### Listing of band gaps for crystals of space group I4_1md

The table lists band gaps for 6 crystals of space group I4_1md, calculated with LDA in VASP 6.6.1. Structure relaxation precedes these calculations and uses r2SCAN. The formula alone fixes the mean atomic mass, so no calculation enters that column.

```
crystal,band gap (eV),mean atomic mass (u)
VGeS4,0.0,42
NaLuSeS,1.7,77
LaAlGe,0.0,80
LuCuSeS,0.8,87
LuAgSeS,0.6,98
LuAuSeS,0.0,121
```

No clear trend links band gap to mean atomic mass in this table.